## How point defects in crystals that contain hydrogen compare in outward shift of the neighbours, defect formation energy and maximum shift of a host atom

Here are 14 point defects in crystals that contain hydrogen, each with its outward shift of the neighbours, defect formation energy and maximum shift of a host atom. The numbers come from calculations with MACE-MPA-0, run in MACE.

\begin{tabular}{lrrrrr}
\hline
crystal & crystal structure & defect & mean outward shift of neighbours (Å) & defect formation energy (eV) & max. shift of a host atom (Å) \\
\hline
CsRbH2 & P4/mmm & Rb-on-Cs antisite, cell of 32 atoms & -0.062 & 0.071 & 0.07 \\
MgNiH2 & P4/mmm & Ni vacancy, +1\% biaxial strain in the (001) plane, cell of 31 atoms & 0.060 & 0.336 & 0.14 \\
LaCeH4 & R-3m & Ce-on-La antisite, cell of 24 atoms & -0.040 & 0.365 & 0.04 \\
CsRb3H4 & Pm-3m & H vacancy (next to 2 Cs and 4 Rb), cell of 31 atoms & 0.143 & 0.640 & 0.18 \\
RbH & rock salt & Rb vacancy, cell of 31 atoms & 0.163 & 0.739 & 0.16 \\
KMgH3 & cubic perovskite & H vacancy, cell of 39 atoms & 0.091 & 0.995 & 0.09 \\
Th2AlH4 & I4/mcm & Al vacancy, cell of 41 atoms & -0.096 & 1.388 & 0.24 \\
ScTiH4 & R-3m & Ti vacancy, cell of 23 atoms & 0.096 & 2.568 & 0.11 \\
Mg2FeH6 & Fm-3m & Mg vacancy, cell of 35 atoms & -0.004 & 3.087 & 0.08 \\
Ca2AsH & P4/mmm & As vacancy, cell of 31 atoms & 0.087 & 3.569 & 0.13 \\
CdH2O2 & – & O vacancy, sheet, cell of 34 atoms & -1.310 & 3.618 & 1.31 \\
MgZnH4O4 & – & O vacancy (2-fold site), sheet, cell of 19 atoms & -1.079 & 4.079 & 1.12 \\
LiH3C3N3ClO3 & R3m & O vacancy, cell of 27 atoms & 0.068 & 4.532 & 0.47 \\
LaYH2O4 & Pm & O vacancy (site 1 of 4), cell of 31 atoms & 0.150 & 5.379 & 0.25 \\
\hline
\end{tabular}

- Look down the table, and a pattern appears. A higher defect formation energy generally goes with a larger maximum shift of a host atom.
- The tendency does not hold for the Mg vacancy in Mg2FeH6 and the H vacancy in CsRb3H4. Of the two, the Mg vacancy in Mg2FeH6 has the higher defect formation energy, at 3.087 eV compared with 0.640 eV. But its maximum shift of a host atom of 0.08 Å is smaller than the 0.18 Å of the H vacancy in CsRb3H4.
- A similar defect formation energy does not guarantee a similar maximum shift of a host atom. The As vacancy in Ca2AsH and the O vacancy in CdH2O2 show this, with defect formation energy values of 3.569 eV and 3.618 eV but maximum shift of a host atom values of 0.13 Å and 1.31 Å.

Each defect is neutral. Its energy counts atoms as exchanged with the pure elements.